## Crystals of space group I4/mmm: volume per atom, maximum zone-centre phonon frequency without LO shift, density of states near the Fermi level and density

The table below gives the volume per atom, maximum zone-centre phonon frequency without LO shift, density of states near the Fermi level and density of 7 crystals of space group I4/mmm, calculated with PBEsol in VASP.

| crystal | volume per atom (Å³) | max. phonon at Γ, no LO shift (cm⁻¹) | DOS within 0.2 eV of the Fermi level (states/eV per atom) | density (g/cm³) |
|---|---|---|---|---|
| TaGe2 | 15.89 | 227 | 0.27 | 11.4 |
| CdCu2S2 | 16.16 | 279 | 0.37 | 6.2 |
| SrCu2As2 | 18.50 | 196 | 0.39 | 6.5 |
| CaCu2 | 17.57 | 218 | 0.43 | 5.3 |
| NaSn2 | 26.94 | 178 | 0.47 | 5.4 |
| HfPd2Si2 | 15.38 | 552 | 0.49 | 9.7 |
| VNi3 | 10.76 | 278 | 0.66 | 8.8 |

There is a general tendency for the volume per atom to be smaller where the density is higher. An exception can be seen in TaGe2, whose density (11.4 g/cm³) is higher than that of VNi3 (8.8 g/cm³), while its volume per atom (15.89 Å³) is larger than that of VNi3 (10.76 Å³). The explanation for TaGe2 being denser than VNi3, despite its larger volume per atom, is the average atomic mass: 108.74 u for TaGe2 and 56.76 u for VNi3. The highest density belongs to TaGe2 (11.4 g/cm³), and the lowest density to CaCu2 (5.3 g/cm³). The density is 5.3 g/cm³ for CaCu2 and 5.4 g/cm³ for NaSn2, practically the same. The volume per atom, by contrast, is 17.57 Å³ and 26.94 Å³ respectively.